### Table of formation energy and volume per atom for crystals of space group Pmm2 that contain molybdenum

This page collects 6 crystals of space group Pmm2 that contain molybdenum together with their formation energy and volume per atom, which we calculated with SevenNet-l3i5 using SevenNet 0.13.0. While the other values are calculated, the mean atomic mass is read off from the composition given by the formula.

```
crystal,formation energy (eV/atom),mean atomic mass (u),volume per atom (Å³)
FeCo3Pt3Mo,-0.15,114,13.269
WMoC2,-0.20,76,10.557
ZrNi6Mo,-0.28,67,12.482
CrMoC2,-0.02,43,9.480
TiMoN2,-1.01,43,10.210
TiMoC2,-0.27,42,10.258
```

Sorting the table by mean atomic mass shows the volume per atom mostly rising with it, so crystals with a higher mean atomic mass usually have a larger volume per atom. One exception to this is CrMoC2, which has a higher mean atomic mass than TiMoC2 (43 u against 42 u), yet its volume per atom of 9.480 Å³ is smaller than the 10.258 Å³ of TiMoC2. Splitting the table helps here: the 3 crystals that contain carbon reach a mean volume per atom of 10.098 Å³, and the remaining ones 11.987 Å³.